# Films that contain arsenic: computed surface energy and mean nearest-neighbour distance

Here are 12 films that contain arsenic. For each one we give the surface energy and mean nearest-neighbour distance, calculated with PET-OMat-S in UPET.

| crystal | crystal structure | film | surface energy (J/m²) | mean nearest-neighbour distance (Å) |
|---|---|---|---|---|
| InAs(110) | zinc blende | 8.6 Å | 0.4 | 2.6627 |
| TiAlAs(010) | Fdd2 | 8.9 Å | 1.3 | 2.6122 |
| TaAs(11-20) | WC type | 11.8 Å | 1.7 | 2.6076 |
| MoAs2(010) | C2/m | 9.8 Å | 1.3 | 2.5577 |
| GaInSbAs(11-20) | P3m1 | 4.4 Å | 0.2 | 2.5414 |
| Al3In2SbAs4(11-20) | R3m | 8.5 Å | 0.5 | 2.5235 |
| Ta2AsP(010) | Imm2 | 6.7 Å | 2.4 | 2.5215 |
| AlGa4As5(100) | I-4 | 18.0 Å | 0.9 | 2.4965 |
| SrCu4As2(10-10) | R-3m | 3.6 Å | 1.0 | 2.4733 |
| AlGaInAs3(010) | Imm2 | 4.2 Å | 0.5 | 2.4675 |
| Mo2AsP(010) | Pmc2_1 | 19.2 Å | 2.1 | 2.4535 |
| AlGa2As2P(100) | I-4m2 | 5.9 Å | 0.7 | 2.4222 |

Knowing the surface energy of a crystal in this table does not tell you much about its mean nearest-neighbour distance. The largest mean nearest-neighbour distance belongs to InAs(110) (2.6627 Å). The smallest mean nearest-neighbour distance belongs to AlGa2As2P(100) (2.4222 Å).